Films with (11-20) faces that contain antimony and their band gap and ionisation energy

We calculated the band gap and ionisation energy of 6 films with (11-20) faces that contain antimony at the rSCAN level with VASP. The values are listed in the table below. Prior to these calculations, the geometries were optimised with PBEsol.

| crystal | crystal structure | film | band gap (eV) | ionisation energy (eV) |
|---|---|---|---|---|
| BiSb(11-20) | R3m | 8.9 Å | 0.2 | 4.5 |
| GaAlSb2(11-20) | R3m | 13.0 Å | 0.8 | 4.9 |
| AlGaSbP(11-20) | R3m | 8.2 Å | 1.1 | 5.3 |
| AlGaSbAs(11-20) | P3m1 | 8.4 Å | 1.4 | 5.3 |
| B2SbAs(11-20) | R3m | 3.5 Å | 1.3 | 5.4 |
| Al2SbP(11-20) | R3m | 8.2 Å | 1.1 | 5.4 |

Crystals with a larger band gap generally also have a higher ionisation energy, although the trend is not without exceptions. A comparison of AlGaSbAs(11-20) and Al2SbP(11-20) runs against this tendency. AlGaSbAs(11-20) has the larger band gap of the two (1.4 eV against 1.1 eV), while its ionisation energy (5.3 eV) is lower than that of Al2SbP(11-20) (5.4 eV).